We calculated the mean nearest-neighbour distance and density for 9 crystals that contain silicon, using PBE in GPAW 26.7.0, and collected the results in the table that follows.

| crystal | mean nearest-neighbour distance (Å) | density (g/cm³) |
|---|---|---|
| TiTaCo2Si2 (P2_1/m) | 2.399 | 8.44 |
| Y4Pd4SiBi (P4/m) | 2.823 | 7.70 |
| SiGe7 (Cm) | 2.463 | 4.75 |
| LaIr3Si2 (P6/mmm) | 2.600 | 12.51 |
| CaTl2Si2 (P4mm) | 2.869 | 5.59 |
| MgZr3Si4 (Imm2) | 2.580 | 4.77 |
| NiSi (Pnma) | 2.288 | 5.88 |
| Hf2TiMoSi2 (P2_1/m) | 2.617 | 9.07 |
| VCo2NiSi2 (Pmn2_1) | 2.324 | 6.68 |

Knowing the mean nearest-neighbour distance of a crystal here doesn't tell you much about its density, since the two aren't related in any obvious way. With mean nearest-neighbour distances of 2.600 Å and 2.617 Å, LaIr3Si2 and Hf2TiMoSi2 are practically level, while their densities, 12.51 g/cm³ and 9.07 g/cm³, differ clearly. Of all the crystals here, the mean nearest-neighbour distance is largest for CaTl2Si2 (2.869 Å) and smallest for NiSi (2.288 Å).